**Films that contain tin: band gap, ionisation energy and electron affinity**

For 15 films that contain tin, the band gap, ionisation energy and electron affinity were calculated with LDA using VASP. The results are given below.

```
crystal,crystal structure,film,band gap (eV),ionisation energy (eV),electron affinity (eV)
TiSnO4(100),I-4m2,7.6 Å,2.802,7.4,4.6
BaSnPbO4(001),–,"13 Å, Pb at the surface",2.394,5.4,3.0
BaSnS2(010),P2_1/c,5.9 Å,1.959,4.1,2.2
SnC(110),zinc blende,"8.9 Å, H-capped",1.731,4.7,2.9
SiGeSn2(11-20),R3m,"4.2 Å, H-capped",1.638,5.1,3.5
MgSnO3(11-20),R-3,7.9 Å,1.388,7.1,5.7
SnS2(110),I-42d,9.5 Å,1.287,6.4,5.1
SiGe2Sn(11-20),P3m1,"8.2 Å, H-capped",1.154,4.8,3.7
ZrSnS4(110),Imma,10.2 Å,1.099,6.4,5.3
GeSn(10-10),wurtzite,"7.4 Å, H-capped",0.763,4.6,3.8
CdSnTe2(11-20),R-3m,4.3 Å,0.703,5.0,4.3
SnSeS(110),I4_1md,7.9 Å,0.633,5.9,5.3
SiSn(0001),R-3m,"20.6 Å, H-capped",0.492,4.6,4.1
Sn2Pb3S5(001),–,"15 Å, Sn at the surface",0.466,4.7,4.3
MgSnTeS(11-20),R3m,18.3 Å,0.442,4.4,4.0
```

TiSnO4(100) shows the highest ionisation energy, 7.4 eV, while BaSnS2(010) shows the lowest ionisation energy, 4.1 eV. As a rule, though with exceptions, the crystals with a larger electron affinity also have a higher ionisation energy. The tendency does not hold for SiSn(0001) and BaSnPbO4(001). The electron affinity of SiSn(0001) is larger, 4.1 eV against 3.0 eV, but its ionisation energy, 4.6 eV, is lower than that of BaSnPbO4(001), 5.4 eV. Averaged over the 3 crystals that contain oxygen, the ionisation energy is 6.6 eV, against 5.1 eV for the rest.